For 11 crystals that contain aluminium, the density, volume per atom and formation energy were calculated with PET-MAD-S 1.6+D3(BJ) using UPET, and the results are collected in the following table.

```
crystal              density (g/cm³)  volume per atom (Å³)  formation energy (eV/atom)
KAl2AgF8 (Cmmm)                3.957                 12.34                     −3.3088
LiAlS2 (I-42d)                 2.091                 19.46                     −1.5464
Al4Cu4TeSe3S4 (P1)             4.393                 20.20                     −0.8144
Al2Cu2TeSeS2 (P1)              4.503                 20.82                     −0.7597
AlAgSe2 (I-42d)                5.034                 24.14                     −0.7199
AlIn3Se4 (Cm)                  5.091                 28.02                     −0.6933
Al5InAs2P4 (Cm)                3.318                 21.83                     −0.6000
Al2GaP2N (P3m1)                3.313                 16.68                     −0.5856
AlGa3In2As5P (P1)              5.076                 23.75                     −0.4367
AlGaIn6Sb6P2 (Imm2)            5.364                 30.54                     −0.2224
Al3GaSb4 (R3m)                 4.578                 28.92                     −0.2200
```

At one end of the range lies AlGaIn6Sb6P2, with a density of 5.364 g/cm³. At the other lies LiAlS2, with 2.091 g/cm³. Where the density is higher, the volume per atom is mostly larger too.

For KAl2AgF8 and LiAlS2 the tendency does not hold. With 3.957 g/cm³, the density of KAl2AgF8 is higher than the 2.091 g/cm³ of LiAlS2, yet its volume per atom, 12.34 Å³, is smaller than 19.46 Å³. Another counterexample is provided by Al4Cu4TeSe3S4 and Al5InAs2P4. With 4.393 g/cm³, Al4Cu4TeSe3S4 has a higher density than Al5InAs2P4, which has 3.318 g/cm³, but the volume per atom of Al4Cu4TeSe3S4, 20.20 Å³, is smaller than that of Al5InAs2P4, 21.83 Å³. In terms of atomic quantities, the density equals the mean atomic mass divided by the volume per atom. A factor of 1.6605 turns u per Å³ into g/cm³. For Al2Cu2TeSeS2, the density is 4.503 g/cm³ and the volume per atom is 20.82 Å³. For Al3GaSb4, the density is nearly the same at 4.578 g/cm³, while the volume per atom is clearly different at 28.92 Å³.